### Calculated electron affinity, ionisation energy and band gap for single layers

Calculations with PBE in GPAW were carried out for 15 single layers, and the resulting electron affinity, ionisation energy and band gap are tabulated below. Structures relaxed beforehand with r2SCAN were used.

```json
[
  {"crystal": "TiSn3S8", "electron affinity (eV)": 5.916, "ionisation energy (eV)": 6.42, "band gap (eV)": 0.50},
  {"crystal": "ZrSn3S8", "electron affinity (eV)": 5.838, "ionisation energy (eV)": 6.55, "band gap (eV)": 0.71},
  {"crystal": "HfSn3S8", "electron affinity (eV)": 5.777, "ionisation energy (eV)": 6.57, "band gap (eV)": 0.79},
  {"crystal": "CrAsS4", "electron affinity (eV)": 5.533, "ionisation energy (eV)": 5.86, "band gap (eV)": 0.32},
  {"crystal": "In2Sb4Te3Se6", "electron affinity (eV)": 4.865, "ionisation energy (eV)": 5.19, "band gap (eV)": 0.32},
  {"crystal": "CrPS4", "electron affinity (eV)": 4.862, "ionisation energy (eV)": 5.74, "band gap (eV)": 0.88},
  {"crystal": "VReSe4", "electron affinity (eV)": 4.189, "ionisation energy (eV)": 5.17, "band gap (eV)": 0.98},
  {"crystal": "VReTe4", "electron affinity (eV)": 4.182, "ionisation energy (eV)": 4.80, "band gap (eV)": 0.62},
  {"crystal": "GaIn5Te6", "electron affinity (eV)": 3.680, "ionisation energy (eV)": 5.12, "band gap (eV)": 1.44},
  {"crystal": "InTe", "electron affinity (eV)": 3.673, "ionisation energy (eV)": 5.13, "band gap (eV)": 1.46},
  {"crystal": "GaInTe2", "electron affinity (eV)": 3.553, "ionisation energy (eV)": 5.07, "band gap (eV)": 1.52},
  {"crystal": "Ga2InTe3", "electron affinity (eV)": 3.508, "ionisation energy (eV)": 5.02, "band gap (eV)": 1.51},
  {"crystal": "GaTe", "electron affinity (eV)": 3.461, "ionisation energy (eV)": 4.98, "band gap (eV)": 1.52},
  {"crystal": "CaMg4ZnCl12", "electron affinity (eV)": 3.171, "ionisation energy (eV)": 8.21, "band gap (eV)": 5.04},
  {"crystal": "CaMg2Cl6", "electron affinity (eV)": 2.803, "ionisation energy (eV)": 8.41, "band gap (eV)": 5.61}
]
```

An ionisation energy of 8.41 eV is calculated for CaMg2Cl6, the highest value in the table. The lowest, 4.80 eV, belongs to VReTe4. The ionisation energy and the electron affinity do not appear to be related in any clear way here. For the 7 crystals that contain tellurium, the ionisation energy averages 5.04 eV. The remaining crystals average 6.62 eV.